Volume per atom and formation energy of crystals that contain hafnium, calculated

Calculated values of volume per atom and formation energy follow for 6 crystals that contain hafnium. Method: r2SCAN. Program: GPAW 26.7.0. Mean atomic mass comes from the chemical formula, not from the calculations.

```
crystal	volume per atom (Å³)	formation energy (eV/atom)	mean atomic mass (u)
HfSnO4 (P4/mmm)	10.8	-2.6311	60.2
ZrHf2O6 (Immm)	10.8	-3.7185	60.5
HfNbO4 (P-42_1m)	12.2	-3.1897	55.9
HfF2 (I4/mmm)	12.3	-2.3869	72.2
KHf2InO6 (P4/mmm)	13.5	-2.6872	60.7
HfNbRe2 (C2/m)	16.7	-0.1550	161.0
```

ZrHf2O6 and KHf2InO6 have nearly the same mean atomic mass (60.5 u and 60.7 u). Their volume per atom differs clearly: 10.8 Å³ against 13.5 Å³. Sorting by mean atomic mass roughly sorts by volume per atom too. A higher mean atomic mass mostly means a larger volume per atom. ZrHf2O6 and HfNbO4 do not fit. With 60.5 u against 55.9 u, ZrHf2O6 has the higher mean atomic mass. Its volume per atom, 10.8 Å³, is nonetheless smaller than that of HfNbO4, 12.2 Å³.